## Minimum direct gaps for crystals that contain bromine

This table holds minimum direct gaps of 10 crystals that contain bromine. None of it is measured. I calculated everything with HSE06@PBE in GPAW. I relaxed all crystal structures with PBEsol before these calculations. I took the mean atomic mass from the formula, not from the calculations.

<table>
<tr><th>crystal</th><th>structure</th><th>mean atomic mass (u)</th><th>minimum direct gap (eV)</th></tr>
<tr><td>Cs2Pb2I3Br3</td><td>Pmm2</td><td>130.1</td><td>1.903</td></tr>
<tr><td>Cs2IBr</td><td>Heusler</td><td>118.2</td><td>5.328</td></tr>
<tr><td>Pb5Br8Cl2</td><td>P4/n</td><td>116.4</td><td>3.405</td></tr>
<tr><td>Ag3IBr2</td><td>I4/mmm</td><td>101.7</td><td>3.671</td></tr>
<tr><td>Cs2PdBr6</td><td>Fm-3m</td><td>94.6</td><td>1.640</td></tr>
<tr><td>Rb2LiRhBr6</td><td>P-3m1</td><td>76.0</td><td>2.966</td></tr>
<tr><td>Rb2TeBr3Cl3</td><td>R3m</td><td>71.6</td><td>3.185</td></tr>
<tr><td>Cs2Ge2BrCl5</td><td>Cmmm</td><td>66.8</td><td>1.116</td></tr>
<tr><td>CsBrF6</td><td>R-3</td><td>40.9</td><td>5.343</td></tr>
<tr><td>Na3BrCl2</td><td>I4/mmm</td><td>36.6</td><td>5.891</td></tr>
</table>

Sorting by minimum direct gap gives no clear order in the mean atomic mass. For Cs2IBr and CsBrF6 the minimum direct gap is almost equal (5.328 eV, 5.343 eV). Their mean atomic masses differ clearly, 118.2 u and 40.9 u.